Computed values of effective hole mass and density for crystals that contain calcium

For 11 crystals that contain calcium, the effective hole mass and density given below were calculated with PBE, using VASP 6.6.1.

<table>
<tr><th>crystal</th><th>structure</th><th>hole mass (mₑ)</th><th>density (g/cm³)</th></tr>
<tr><td>Ba4CaO5</td><td>I4/mmm</td><td>1.10</td><td>5.3</td></tr>
<tr><td>Ca4BiSbO</td><td>Cmcm</td><td>0.22</td><td>4.5</td></tr>
<tr><td>BaCaZnN2</td><td>Cmcm</td><td>0.87</td><td>4.5</td></tr>
<tr><td>NaCaLaBr6</td><td>P312</td><td>1.23</td><td>3.6</td></tr>
<tr><td>CaWPb2O6</td><td>I4/m</td><td>0.84</td><td>8.4</td></tr>
<tr><td>Ca3Se2S</td><td>P-6m2</td><td>0.61</td><td>3.3</td></tr>
<tr><td>CaZrHfPbO6</td><td>R3m</td><td>1.68</td><td>7.0</td></tr>
<tr><td>CaZnCd2O4</td><td>Cm</td><td>0.54</td><td>5.1</td></tr>
<tr><td>CaPtB2O6</td><td>R-3</td><td>2.33</td><td>5.3</td></tr>
<tr><td>CaCu2O2</td><td>I4_1/amd</td><td>0.64</td><td>4.8</td></tr>
<tr><td>CaF2</td><td>rutile</td><td>4.79</td><td>2.6</td></tr>
</table>

CaF2 has the largest effective hole mass in the table, 4.79 mₑ. The smallest value, 0.22 mₑ, belongs to Ca4BiSbO. No clear relation between the density and the effective hole mass is apparent in the table.